This entry collects the Fermi velocity, density and lattice parameter c of 6 crystals of space group P6/mmm that contain silver. The values are results of PBEsol calculations performed with VASP.

\begin{tabular}{lrrr}
\hline
crystal & mean Fermi velocity (×10⁵ m/s) & density (g/cm³) & c (Å) \\
\hline
LaAg2 & 4.2 & 8.410 & 3.5497 \\
YAg2 & 5.0 & 8.042 & 3.2984 \\
AgSn2 & 9.6 & 8.188 & 3.0265 \\
Li2Ag & 7.8 & 4.316 & 2.7568 \\
Ag & 13.0 & 10.551 & 2.7513 \\
LiAg2 & 11.1 & 7.282 & 2.7188 \\
\hline
\end{tabular}

- Of the crystals in the table, Ag has the highest Fermi velocity, at 13.0 ×10⁵ m/s, and LaAg2 the lowest, at 4.2 ×10⁵ m/s.
- As a rule, the lattice parameter c and the Fermi velocity move in opposite directions in this table, although individual crystals may depart from this.
- Compare AgSn2 and Li2Ag: the lattice parameter c is larger for AgSn2 (3.0265 Å against 2.7568 Å), whereas the Fermi velocity of AgSn2 is higher (9.6 ×10⁵ m/s against 7.8 ×10⁵ m/s). This does not follow the tendency.
- The Fermi velocity of Li2Ag is 7.8 ×10⁵ m/s, that of Ag is 13.0 ×10⁵ m/s, even though the two crystals hardly differ in lattice parameter c (2.7568 Å and 2.7513 Å).